**Table of minimum direct gap, density and volume per atom for crystals that contain gallium**

The calculations used r2SCAN+D3(BJ) as implemented in the unnamed plane-wave code. They were carried out for 13 crystals that contain gallium. The table gives the resulting minimum direct gap, density and volume per atom. Mean atomic masses come from the formulas alone. No calculation was needed for them.

```
crystal        structure  mean atomic mass (u)  minimum direct gap (eV)  density (g/cm³)  volume per atom (Å³)
YGaIn2N4              Cm                    56                      1.0             6.16                14.981
GaSe               P-6m2                    74                      1.5             5.03                24.535
Sc4AlGaN6           C2/m                    30                      1.9             4.76                10.477
AlGaTe2             P3m1                    88                      1.5             4.74                30.795
Ga3AlN4               Pm                    37                      3.0             5.50                11.031
GaInTe3           Cmc2_1                   113                      0.9             5.85                32.221
Ga3InSe4            P3m1                    80                      1.2             5.17                25.684
AlGa2BAs4           P3m1                    60                      0.2             4.89                20.252
Li3AlGa2Se3S3         Cm                    43                      1.5             4.17                17.266
AlGa2In3As6           C2                    80                      0.7             5.28                25.148
Ga4TeSeS2           P3m1                    69                      0.9             4.68                24.364
AlGa3InSb5           R3m                    96                      0.2             5.36                29.745
Ga3AsP2             P3m1                    58                      1.8             4.61                20.765
```

GaInTe3 has the largest volume per atom of the table, 32.221 Å³. Sc4AlGaN6 has the smallest, 10.477 Å³. Crystals with a larger volume per atom mostly have a higher mean atomic mass as well. AlGaTe2 and AlGa3InSb5 go against this tendency. AlGaTe2 has the larger volume per atom, 30.795 Å³ against 29.745 Å³. Yet its mean atomic mass is lower, 88 u against 96 u. Split the table into the 3 crystals that contain nitrogen and the others. The mean volume per atom is 12.163 Å³ in the first group. It is 25.078 Å³ in the second.